# Elastic constant C44 and bulk modulus of crystals that contain silicon from calculation

We calculated the elastic constant C44 and bulk modulus of 16 crystals that contain silicon with SevenNet-l3i5 in SevenNet 0.13.0, and the table collects the results.

```
crystal,structure,C44 (GPa),bulk modulus (GPa)
Si4PbC5,I-4,152.3,180
VWSi3Ge,P4mm,112.0,209
La2MgSiO6,P4/mmm,96.8,178
Ta3Co3SiGe2,P-62m,92.1,205
ZrHfMn2Si2,P-62m,82.5,124
Hf3Co3Si2Ge,P-6,78.1,177
ZnSiO3,R32,75.4,202
Mn6AlSi,Pm-3,67.8,192
VCo2MoSi2,P-4m2,46.9,192
LiNi2Si,P6_3/mmc,41.0,129
Mn2CdNi4Si,R-3m,34.4,112
YGaSi,P-62m,27.9,70
SiGeSn2,P3m1,18.6,54
LiPtSi,half-Heusler,14.3,109
CoNiPt2Si8,R3m,13.1,156
SiSn2Pb,R3m,11.2,41
```

A higher bulk modulus tends to go with a higher elastic constant C44 in this table. The tendency does not hold for ZnSiO3 and La2MgSiO6. Although ZnSiO3 has the higher bulk modulus, 202 GPa compared with 178 GPa, its elastic constant C44 of 75.4 GPa is lower than the 96.8 GPa of La2MgSiO6. A second case of this kind involves VCo2MoSi2 and ZrHfMn2Si2. Here VCo2MoSi2 has the higher bulk modulus (192 GPa versus 124 GPa), and still the elastic constant C44 of VCo2MoSi2, 46.9 GPa, is lower than that of ZrHfMn2Si2, 82.5 GPa.